Here are 9 films that contain lithium. The ionisation energy, minimum direct gap and electron affinity in each row come from LDA calculations run in SIESTA. The crystal structures were relaxed beforehand with PBEsol, a different method from the one used here.

```
crystal,crystal structure,film,ionisation energy (eV),minimum direct gap (eV),electron affinity (eV)
LiGaS2(100),Pmn2_1,5.7 Å,6.20,2.21,4.07
LiTaO3(11-20),R3c,10.3 Å,7.10,3.31,3.80
NaLiS2(010),C2/m,4.6 Å,5.23,2.00,3.46
LiGaGe(11-20),P6_3mc,4.2 Å,3.67,0.22,3.46
Li4CuAuSb2(11-20),R3m,4.5 Å,3.14,0.39,2.91
Li4TaAlO6(010),Amm2,5.2 Å,5.48,3.14,2.43
NaLi5P2(11-20),P3m1,10.8 Å,3.26,1.13,2.12
CaLiP(10-10),P-62m,6.0 Å,2.78,0.88,1.90
NaLi2H3(10-10),P-3m1,10.5 Å,3.52,2.76,1.09
```

- Crystals with a higher ionisation energy mostly have a larger electron affinity too.
- LiGaGe(11-20) and Li4TaAlO6(010) are one counterexample. The ionisation energy of Li4TaAlO6(010) (5.48 eV) is higher than that of LiGaGe(11-20) (3.67 eV), but the electron affinity of Li4TaAlO6(010) (2.43 eV) is smaller than that of LiGaGe(11-20) (3.46 eV).
- The electron affinity ranges from 1.09 eV for NaLi2H3(10-10) up to 4.07 eV for LiGaS2(100).
- Averaged over the 3 crystals that contain sodium, the electron affinity is 2.22 eV. Over the remaining ones it is 3.10 eV.